For 15 crystals of three elements, the formation energy, longitudinal speed of sound, volume per atom and bulk modulus come from calculations with PET-OMat-S in UPET. The table collects them.

| crystal | formation energy (eV/atom) | longitudinal speed of sound (km/s) | volume per atom (Å³) | bulk modulus (GPa) |
|---|---|---|---|---|
| Hg5Te3Se2 (Imm2) | -0.17 | 2.74 | 34.41 | 36.61 |
| Sn5Te3Se2 (R-3m) | -0.35 | 3.32 | 30.71 | 40.30 |
| Ta3Te5Se (Cm) | -0.32 | 3.39 | 25.60 | 49.23 |
| Co2SnPb3 (Fmm2) | 0.23 | 2.99 | 20.77 | 63.04 |
| CoAuSn2 (R3) | -0.09 | 3.64 | 20.18 | 96.43 |
| Si2SnC (Fmm2) | 0.39 | 6.29 | 18.96 | 92.92 |
| CrMoAs4 (P2/m) | -0.05 | 5.38 | 18.35 | 115.11 |
| LaHS (P4/nmm) | -1.59 | 5.01 | 17.99 | 75.36 |
| Li8Se3S (Pm-3m) | -1.29 | 5.08 | 17.37 | 33.12 |
| Hf2SiC (R-3m) | -0.76 | 4.87 | 15.65 | 159.94 |
| LaNi2Cu3 (Cmmm) | -0.24 | 4.66 | 15.04 | 115.70 |
| Co2CuAg (P-6m2) | 0.34 | 4.80 | 13.00 | 142.95 |
| NiRuSi (P-62m) | -0.36 | 5.97 | 12.51 | 210.37 |
| Al3Ga5C6 (Pm) | 0.28 | 7.45 | 12.25 | 140.89 |
| Fe8CN (Fm-3m) | 0.01 | 5.46 | 10.64 | 160.25 |

The bulk modulus and the volume per atom tend to move in opposite directions. A higher bulk modulus usually comes with a smaller volume per atom. Co2SnPb3 and Li8Se3S go against this. Co2SnPb3 has a higher bulk modulus (63.04 GPa against 33.12 GPa), yet its volume per atom is larger (20.77 Å³ against 17.37 Å³). Of the crystals in the table, 4 contain selenium. They average 39.81 GPa in bulk modulus. The remaining crystals average 124.81 GPa. The highest bulk modulus belongs to NiRuSi, at 210.37 GPa. The lowest belongs to Li8Se3S, at 33.12 GPa.